### A look at density and volume per atom in crystals of two elements

For 17 crystals of two elements, the density and volume per atom shown below come from calculations with PBEsol, run in VASP. The column for mean atomic mass is the exception here: it is read off the formula, not computed.

| crystal | density (g/cm³) | mean atomic mass (u) | volume per atom (Å³) |
|---|---|---|---|
| AlFe2 (cubic Laves) | 6.5 | 46 | 11.89 |
| SnO2 (P3_121) | 5.1 | 50 | 16.45 |
| SrO (NiAs type) | 5.2 | 52 | 16.65 |
| LiIn (Fd-3m) | 5.2 | 61 | 19.46 |
| AuSi4 (Ccce) | 6.4 | 62 | 15.98 |
| ScSe (P6_3/mmc) | 5.2 | 62 | 19.73 |
| MoS (NiAs type) | 7.6 | 64 | 14.00 |
| ScRu2 (P6_3/mmc) | 8.6 | 82 | 15.85 |
| Pd4Se (P-42_1c) | 10.9 | 101 | 15.35 |
| HfAl (Pmma) | 9.3 | 103 | 18.33 |
| Ta3Se8 (R-3) | 7.6 | 107 | 23.34 |
| Ge7Pb3 (R3m) | 6.7 | 113 | 27.99 |
| EuAg5 (P6/mmm) | 9.4 | 115 | 20.31 |
| Nb3Pt (Pm-3n) | 11.7 | 118 | 16.85 |
| AuSn3 (P4/mmm) | 9.0 | 138 | 25.55 |
| PbSe (Cmcm) | 8.3 | 143 | 28.73 |
| La3Pt2 (R-3) | 10.0 | 161 | 26.69 |

By and large, the higher the mean atomic mass, the larger the volume per atom. The tendency has exceptions, among them Pd4Se and LiIn. Although the mean atomic mass of Pd4Se is higher, at 101 u against 61 u, its volume per atom is smaller: 15.35 Å³ against 19.46 Å³.

MoS and SnO2 break the pattern too: MoS has the higher mean atomic mass of the two (64 u against 50 u), yet its volume per atom of 14.00 Å³ is smaller than the 16.45 Å³ of SnO2. PbSe tops the list for volume per atom with 28.73 Å³, while AlFe2 comes last with 11.89 Å³.